# Table of minimum direct gap, density and maximum zone-centre phonon frequency without LO shift for crystals that contain potassium

For 13 crystals that contain potassium, minimum direct gap, density and maximum zone-centre phonon frequency without LO shift were computed at the PBE level with VASP 6.6.1, as listed below.

```
crystal           structure  minimum direct gap (eV)  density (g/cm³)  max. phonon at Γ, no LO shift (cm⁻¹)
KPbCl3     cubic perovskite                     2.17             3.18                                   130
K2ClF                P4/mmm                     4.96             2.02                                   205
K8SeO3                Pm-3m                     1.40             2.28                                   227
K2Mg2BiSb              P4mm                     0.79             3.78                                   250
KAg2SbS4              I-42m                     1.13             3.94                                   351
KNbAg2S4              I-42m                     0.90             3.80                                   401
KYO2                   R-3m                     4.12             4.05                                   459
K3GaP2                 C2/c                     1.44             1.82                                   462
KNaTiF6               F-43m                     4.77             2.51                                   589
KNbO3                  Amm2                     3.07             4.45                                   605
KAuSeO6                P312                     1.47             4.93                                   636
KTi2BiO6             P4/mmm                     2.16             6.01                                   712
KLaZr2O6               Pmm2                     3.57             5.22                                   721
```

The density and the maximum zone-centre phonon frequency without LO shift tend to increase together across the table. KPbCl3 and K3GaP2 go against this: KPbCl3 has the higher density (3.18 g/cm³ against 1.82 g/cm³), yet its maximum zone-centre phonon frequency without LO shift is lower, 130 cm⁻¹ against 462 cm⁻¹. The 6 crystals that contain oxygen have a mean density of 4.49 g/cm³, the others one of 3.01 g/cm³.

PBE usually gives volumes slightly larger than measured, and so densities slightly too low.